### Computed density and Poisson's ratio for crystals that contain aluminium

For 7 crystals that contain aluminium, the table gives the density and Poisson's ratio. These are calculated values, obtained with PBE in CP2K 2026.2.

| crystal | density (g/cm³) | Poisson's ratio |
|---|---|---|
| InAlSb2 (P3m1) | 4.8 | 0.2626 |
| Al4Sb3As (R3m) | 4.0 | 0.2490 |
| AlB2N3 (I-4m2) | 3.4 | 0.1883 |
| AlGaAu (half-Heusler) | 8.6 | 0.3622 |
| Al4BiP3 (Amm2) | 3.6 | 0.2546 |
| AlGaCo (half-Heusler) | 5.7 | 0.3361 |
| Al4SbAs3 (Pmm2) | 3.7 | 0.2457 |

In this table, AlGaAu has the highest density, at 8.6 g/cm³, and AlB2N3 the lowest, at 3.4 g/cm³. The density and the Poisson's ratio tend to move in the same direction here, so crystals with a higher density generally have a higher Poisson's ratio. The trend does not hold for Al4Sb3As and Al4BiP3. With 4.0 g/cm³ against 3.6 g/cm³, Al4Sb3As has the higher density, and still its Poisson's ratio, at 0.2490, is lower than that of Al4BiP3, at 0.2546.